Here we list work function, mean nearest-neighbour distance and density of states near the Fermi level for 12 films that contain titanium. The calculations used PBEsol and were run in GPAW.

| crystal | crystal structure | film | work function (eV) | mean nearest-neighbour distance (Å) | DOS within 0.2 eV of the Fermi level (states/eV per atom) |
|---|---|---|---|---|---|
| Ti2Zn(001) | I4/mmm | 10.7 Å | 4.11 | 2.702 | 1.355 |
| TiGa(101) | P4/mmm | 9.1 Å | 4.39 | 2.739 | 1.074 |
| HfTiSi2(010) | Pmc2_1 | 5.1 Å | 4.18 | 2.503 | 1.065 |
| Ti2Fe3Co5(110) | – | 10 Å, Ti at the surface | 4.32 | 2.398 | 0.800 |
| TiGaSb(100) | Fdd2 | 3.9 Å | 4.49 | 2.608 | 0.648 |
| TiTa2Si6(001) | C222 | 13.1 Å | 4.19 | 2.563 | 0.582 |
| TiNiSiGe(100) | Pmn2_1 | 7.7 Å | 4.36 | 2.408 | 0.532 |
| TiV2N3(11-20) | – | 8 Å, Ti at the surface | 3.83 | 2.002 | 0.472 |
| TiNbO4(100) | – | 10 Å, O at the surface | 4.79 | 1.914 | 0.446 |
| ZrTiN2(110) | P4/mmm | 11.0 Å | 2.48 | 2.143 | 0.402 |
| Sc3Ti2N5(001) | – | 11 Å, Ti at the surface | 3.10 | 2.085 | 0.306 |
| Ti3Nb2C5(001) | – | 11 Å, Nb at the surface | 3.58 | 2.081 | 0.229 |

The highest density of states near the Fermi level belongs to Ti2Zn(001) (1.355 states/eV per atom). The lowest density of states near the Fermi level belongs to Ti3Nb2C5(001) (0.229 states/eV per atom). Sorting by mean nearest-neighbour distance roughly sorts by density of states near the Fermi level too. Crystals with a larger mean nearest-neighbour distance mostly have a higher density of states near the Fermi level. Compare TiGaSb(100) and HfTiSi2(010). TiGaSb(100) has the larger mean nearest-neighbour distance, 2.608 Å against 2.503 Å. But its density of states near the Fermi level is lower, 0.648 states/eV per atom against 1.065 states/eV per atom. Mean density of states near the Fermi level: 0.393 states/eV per atom for the 3 crystals that contain nitrogen, 0.748 states/eV per atom for the others.